### Volume per atom and density across crystals that contain osmium

For this table we took 7 crystals that contain osmium and ran PBE calculations in the unnamed code to get their volume per atom and density. We did not compute the mean atomic mass. We just read it off the chemical formula.

| crystal | mean atomic mass (u) | volume per atom (Å³) | density (g/cm³) |
|---|---|---|---|
| Sr3CuOs (Pm-3m) | 103.3 | 35.1 | 4.9 |
| GdOsS3 (P-6m2) | 88.7 | 25.9 | 5.7 |
| TlOs3 (Cu3Au type) | 193.8 | 16.2 | 19.8 |
| Os3Br (Cu3Au type) | 162.6 | 15.4 | 17.5 |
| Os4C (Im-3m) | 154.6 | 14.1 | 18.2 |
| Cu5AgOs2 (P1) | 100.8 | 13.4 | 12.4 |
| Cu2Os (cubic Laves) | 105.8 | 12.4 | 14.2 |

The highest density in the table belonged to TlOs3 (19.8 g/cm³), and the lowest density belonged to Sr3CuOs (4.9 g/cm³). When we lined up density against mean atomic mass, the crystals with a higher density mostly had a higher mean atomic mass too, though not in every case.

One exception was GdOsS3 against Sr3CuOs. GdOsS3 had the higher density (5.7 g/cm³ against 4.9 g/cm³), yet its mean atomic mass was lower, 88.7 u against 103.3 u. Although Sr3CuOs had the heavier atoms, it was the less dense of the two. Its volume per atom was 35.1 Å³, while that of GdOsS3 was 25.9 Å³, and that accounted for the difference.